### Calculated volume per atom, Fermi velocity and lattice parameter c of crystals of space group R-3m that contain rhodium

Calculations with PBEsol in GPAW provide the volume per atom, Fermi velocity and lattice parameter c of the 7 crystals of space group R-3m that contain rhodium gathered in the table below. Unlike the other columns, the mean atomic mass requires no calculation of this kind, since it is fixed by the formula alone.

```
crystal  volume per atom (Å³)  mean Fermi velocity (×10⁵ m/s)    c (Å)  mean atomic mass (u)
PtRh                    14.35                           4.283  13.3408                 149.0
RhRu                    13.46                           6.255  13.1252                 102.0
CuRh                    12.75                           3.388  12.6664                  83.2
NiRh                    12.27                           3.162  12.4448                  80.8
TiRh                    14.90                           4.299  12.0487                  75.4
AlRh                    13.93                           5.222  11.8489                  64.9
PdRhO2                  11.97                           5.021  18.0696                  60.3
```

Among these crystals the Fermi velocity is highest for RhRu, at 6.255 ×10⁵ m/s, and lowest for NiRh, at 3.162 ×10⁵ m/s. If one sets the mean atomic mass against the Fermi velocity, no consistent pattern emerges for these crystals.